Maximum shift of a host atom, defect formation energy and outward shift of the neighbours across point defects in crystals that contain germanium

Let's look at 18 point defects in crystals that contain germanium. We use UPET with PET-OMat-S to calculate their maximum shift of a host atom, defect formation energy and outward shift of the neighbours, and the table sums them up.

| crystal | crystal structure | defect | max. shift of a host atom (Å) | defect formation energy (eV) | mean outward shift of neighbours (Å) |
|---|---|---|---|---|---|
| Si3Ge | Pmn2_1 | Ge vacancy, +1.5% biaxial strain in the (001) plane, cell of 31 atoms | 0.40 | 3.69 | -0.285 |
| Si2Ge3C | P3m1 | C-on-Si antisite (site 1 of 2), cell of 24 atoms | 0.30 | 1.17 | -0.277 |
| GeC7 | P-43m | C-on-Ge antisite, cell of 64 atoms | 0.23 | -4.98 | -0.234 |
| Si2Ge5Sn | R3m | Ge vacancy (site 4 of 5), cell of 31 atoms | 0.40 | 2.53 | -0.212 |
| SiGe2Sn3N8 | C2/m | Si-on-Sn antisite (6-fold site), cell of 28 atoms | 0.20 | -2.56 | -0.177 |
| SiGeSn2 | R3m | Ge-on-Sn antisite (next to 1 Ge and 3 Sn), cell of 28 atoms | 0.14 | -0.23 | -0.141 |
| GeSb2Se4 | R-3m | Ge-on-Se antisite (next to 3 Ge and 3 Se), cell of 28 atoms | 0.47 | 0.09 | -0.100 |
| GeO2 | P4_2/mnm | O vacancy, −2% biaxial strain in the (001) plane, cell of 23 atoms | 0.28 | 2.10 | -0.074 |
| GeBi2Te4 | – | Te vacancy (3-fold site), sheet, cell of 27 atoms | 0.16 | 1.37 | -0.070 |
| SiGe | I-4m2 | Si-on-Ge antisite (next to 2 Ge and 2 Si), −0.8% biaxial strain in the (001) plane, cell of 30 atoms | 0.04 | -0.09 | -0.043 |
| Si5GeSn2 | Amm2 | Si-on-Ge antisite, cell of 32 atoms | 0.04 | 0.01 | -0.041 |
| TiVSi2Ge2 | F222 | V vacancy, cell of 35 atoms | 0.11 | 2.79 | -0.035 |
| Rh6GePb | P-6m2 | Rh vacancy (site 2 of 2), cell of 23 atoms | 0.23 | 0.70 | -0.016 |
| WSiGe | I4mm | W vacancy, cell of 26 atoms | 0.13 | 2.40 | -0.008 |
| Si2GeN4 | P1 | N vacancy (site 6 of 16), cell of 27 atoms | 0.05 | 5.02 | 0.003 |
| W2MoSi5Ge | Cm | Si vacancy (next to 1 Ge, 1 Mo, 4 Si and 4 W), cell of 26 atoms | 0.10 | 2.12 | 0.007 |
| Pt8Si3Ge | C2/m | Ge-on-Pt antisite (next to 2 Ge, 6 Pt and 2 Si), cell of 24 atoms | 0.11 | 2.07 | 0.022 |
| FeCo2Ge | Heusler | Fe vacancy, cell of 31 atoms | 0.06 | 0.55 | 0.037 |

When the maximum shift of a host atom goes up, the outward shift of the neighbours mostly goes down. Take the Ge-on-Pt antisite in Pt8Si3Ge and the Si-on-Ge antisite in SiGe. The maximum shift of a host atom of the Ge-on-Pt antisite in Pt8Si3Ge is larger, 0.11 Å against 0.04 Å, but its outward shift of the neighbours, 0.022 Å, is larger than that of the Si-on-Ge antisite in SiGe, -0.043 Å. Each defect is neutral, and we count its energy with atoms going to or coming from the pure elements.